In CP2K, with rev-vdW-DF2, the density of states near the Fermi level and Fermi velocity were calculated for 14 crystals that contain tungsten, and the table reports the results. Relaxation of the crystal structures had been done beforehand with PBEsol. The mean atomic mass is not a calculated result but follows from the formula.

| crystal | structure | mean atomic mass (u) | DOS within 0.2 eV of the Fermi level (states/eV per atom) | mean Fermi velocity (×10⁵ m/s) |
|---|---|---|---|---|
| WSiGe | I4mm | 94.9 | 0.17 | 4.88 |
| HfWC | P3m1 | 124.8 | 0.31 | 2.24 |
| TiWC | P3m1 | 81.2 | 0.32 | 2.25 |
| TaWC | P3m1 | 125.6 | 0.33 | 6.68 |
| NbWC | P3m1 | 96.3 | 0.36 | 6.34 |
| WSiC2 | R3m | 59.0 | 0.39 | 3.45 |
| TaW2 | Fmmm | 182.9 | 0.44 | 7.79 |
| W2Mo | Fmmm | 154.5 | 0.50 | 7.83 |
| VWN2 | Imm2 | 65.7 | 0.51 | 3.98 |
| ZrWC | P3m1 | 95.7 | 0.55 | 2.16 |
| WMo | Cmmm | 139.9 | 0.55 | 7.83 |
| PdPtW | Imm2 | 161.8 | 0.56 | 5.16 |
| WMo2 | Fmmm | 125.2 | 0.59 | 7.37 |
| ReW2 | Fmmm | 184.6 | 0.73 | 6.85 |

Down one group of the periodic table, the series TiWC 2.25 ×10⁵ m/s, ZrWC 2.16 ×10⁵ m/s, HfWC 2.24 ×10⁵ m/s shows a Fermi velocity that goes up at some steps and down at others. The mean atomic mass and the Fermi velocity tend to rise together: crystals with a higher mean atomic mass mostly show a higher Fermi velocity.

The tendency does not hold for PdPtW and WMo2. Of the two, PdPtW has the higher mean atomic mass (161.8 u against 125.2 u), while its Fermi velocity is lower: 5.16 ×10⁵ m/s against 7.37 ×10⁵ m/s. Likewise, ReW2 has a higher mean atomic mass than WMo (184.6 u and 139.9 u, respectively), but the Fermi velocity of ReW2 is lower, at 6.85 ×10⁵ m/s against 7.83 ×10⁵ m/s. Consider HfWC and WMo2: the mean atomic masses are nearly equal, 124.8 u and 125.2 u, but the Fermi velocities are 2.24 ×10⁵ m/s and 7.37 ×10⁵ m/s. The 3 crystals that contain molybdenum have a mean Fermi velocity of 7.68 ×10⁵ m/s, the others one of 4.71 ×10⁵ m/s.